## Computed effective hole mass, formation energy and effective electron mass of crystals of space group Pm

The following table gives the effective hole mass, formation energy and effective electron mass of 10 crystals of space group Pm. The values are results of PBE+D3(BJ) calculations carried out in VASP. The mean atomic mass is fixed by the composition and is not an outcome of the calculations.

<table>
<tr><th>crystal</th><th>mean atomic mass (u)</th><th>hole mass (mₑ)</th><th>formation energy (eV/atom)</th><th>electron mass (mₑ)</th></tr>
<tr><td>W3MoTe2Se4S2</td><td>107</td><td>0.915</td><td>-0.5436</td><td>0.56</td></tr>
<tr><td>Bi4S4Br3Cl</td><td>103</td><td>0.827</td><td>-0.7462</td><td>0.41</td></tr>
<tr><td>Bi4SeS3Cl4</td><td>96</td><td>0.817</td><td>-0.7653</td><td>0.46</td></tr>
<tr><td>Sb8Te4SeS7</td><td>89</td><td>0.513</td><td>-0.2497</td><td>0.26</td></tr>
<tr><td>Sb8TeSe5S6</td><td>84</td><td>0.570</td><td>-0.3005</td><td>0.29</td></tr>
<tr><td>Ga3In5Se5S3</td><td>80</td><td>0.203</td><td>-0.5275</td><td>0.11</td></tr>
<tr><td>ScNbP2I2</td><td>76</td><td>0.541</td><td>-0.7499</td><td>1.51</td></tr>
<tr><td>Ga3InSe2S2</td><td>68</td><td>0.275</td><td>-0.5989</td><td>0.14</td></tr>
<tr><td>Al4Ga2Sb3P3</td><td>59</td><td>0.199</td><td>-0.2151</td><td>0.17</td></tr>
<tr><td>Sb2AsPO8</td><td>40</td><td>0.767</td><td>-1.6142</td><td>0.78</td></tr>
</table>

Sorting the table by effective electron mass shows the formation energy decreasing for the most part. An exception is Sb8TeSe5S6: its effective electron mass is larger than that of Ga3InSe2S2 (0.29 mₑ against 0.14 mₑ), yet its formation energy is higher (-0.3005 eV/atom against -0.5989 eV/atom). W3MoTe2Se4S2 and Bi4S4Br3Cl likewise depart from the tendency. With 0.56 mₑ against 0.41 mₑ, W3MoTe2Se4S2 has the larger effective electron mass, but its formation energy (-0.5436 eV/atom) is higher than that of Bi4S4Br3Cl (-0.7462 eV/atom). The highest formation energy belongs to Al4Ga2Sb3P3 (-0.2151 eV/atom) and the lowest to Sb2AsPO8 (-1.6142 eV/atom).